For 7 crystals that contain silicon, the table gives the density, mean nearest-neighbour distance and formation energy calculated with rev-vdW-DF2 in VASP 6.6.1.

| crystal | structure | density (g/cm³) | mean nearest-neighbour distance (Å) | formation energy (eV/atom) |
|---|---|---|---|---|
| SiC | P6_3mc | 3.19 | 1.892 | -0.286 |
| Si4GeC3 | P6_3mc | 3.51 | 1.957 | 0.031 |
| BeHg2SiC2 | P-6m2 | 8.00 | 2.170 | 0.608 |
| SiSbS3 | R-3 | 3.51 | 2.287 | -0.504 |
| W2MoSi6 | C222 | 8.61 | 2.569 | -0.313 |
| ZrW3Si5 | Cm | 9.60 | 2.575 | -0.212 |
| W3Si5Ge | Cm | 10.15 | 2.612 | -0.241 |

In most cases, the crystals whose mean nearest-neighbour distance is larger also have a higher density. Against the tendency, SiSbS3 has a larger mean nearest-neighbour distance than BeHg2SiC2 (2.287 Å against 2.170 Å) and still a density that is lower, 3.51 g/cm³ against 8.00 g/cm³. Density averages 9.45 g/cm³ among the 3 crystals that contain tungsten and 4.55 g/cm³ among the others. The highest density in the table belongs to W3Si5Ge (10.15 g/cm³), the lowest to SiC (3.19 g/cm³).